### Computed lattice parameter a and density of crystals of space group P-43m that contain antimony

The lattice parameter a and density given here for 14 crystals of space group P-43m that contain antimony were obtained by calculation, using r2SCAN as implemented in GPAW 26.7.0.

| crystal | a (Å) | density (g/cm³) |
|---|---|---|
| In4SbAs3 | 6.212 | 5.582 |
| AlB3Sb4 | 5.501 | 5.452 |
| Ga4SbAs3 | 5.792 | 5.343 |
| AlGa3Sb4 | 6.138 | 5.193 |
| Mg3Cu3Sb4 | 6.234 | 5.145 |
| Cu3Sb2P4 | 5.751 | 4.871 |
| Al3InSb4 | 6.258 | 4.627 |
| Al3GaSb4 | 6.163 | 4.525 |
| Zn3Sb2P4 | 5.959 | 4.423 |
| Cu3SbS4 | 5.595 | 4.177 |
| Al4SbAs3 | 5.806 | 3.855 |
| Li3SbTe4 | 6.805 | 3.441 |
| Mg3Sb2P4 | 6.126 | 3.180 |
| Li3SbS4 | 6.146 | 1.937 |

There is no clear connection between the lattice parameter a and the density among these crystals. With a lattice parameter a of 6.138 Å for AlGa3Sb4 and 6.146 Å for Li3SbS4, the two are close in this respect. Their density, however, differs clearly, at 5.193 g/cm³ against 1.937 g/cm³. In4SbAs3 has the highest density in this set, 5.582 g/cm³, while Li3SbS4 has the lowest, 1.937 g/cm³. The series Al4SbAs3 3.855 g/cm³, Ga4SbAs3 5.343 g/cm³, In4SbAs3 5.582 g/cm³ replaces one element by the next heavier member of its group each time. The density increases at each step.